We calculate the band gaps of 14 crystals that contain gallium with LDA, using FLEUR, and collect the results in the table below. A relaxation with r2SCAN provides the crystal structures for these calculations. The mean atomic mass needs no calculation, since the formula fixes it.

| crystal | mean atomic mass (u) | band gap (eV) |
|---|---|---|
| MgAlGaO4 (Imma) | 26 | 3.95 |
| AlGaO3 (R3c) | 29 | 3.93 |
| ScGa2InO6 (R3) | 40 | 2.73 |
| GaP (P4_2/mnm) | 50 | 0.98 |
| Y2ScGaN4 (R-3m) | 44 | 0.50 |
| YSc2GaN4 (Cmmm) | 38 | 0.40 |
| GaBAs2 (R3m) | 58 | 0.34 |
| GaAs (wurtzite) | 72 | 0.24 |
| Cr2Ga (I4/mmm) | 58 | 0.00 |
| VMnGaNi (F-43m) | 59 | 0.00 |
| GaNi5As (P4/mmm) | 63 | 0.00 |
| GaIn3As3P (Pmm2) | 84 | 0.00 |
| GaIn5N6 (P3m1) | 61 | 0.00 |
| V3Ga2WC2 (P3m1) | 63 | 0.00 |

The table shows a tendency for band gap to fall where mean atomic mass rises. Compare GaAs with Cr2Ga: GaAs has the higher mean atomic mass, 72 u against 58 u, while its band gap of 0.24 eV is larger than the 0.00 eV of Cr2Ga. We see the same break for GaP compared with YSc2GaN4. The mean atomic mass of GaP is higher, at 50 u against 38 u for YSc2GaN4, while its band gap is larger, at 0.98 eV against 0.40 eV. Averaging the band gap gives 3.54 eV over the 3 crystals that contain oxygen and 0.22 eV over the others.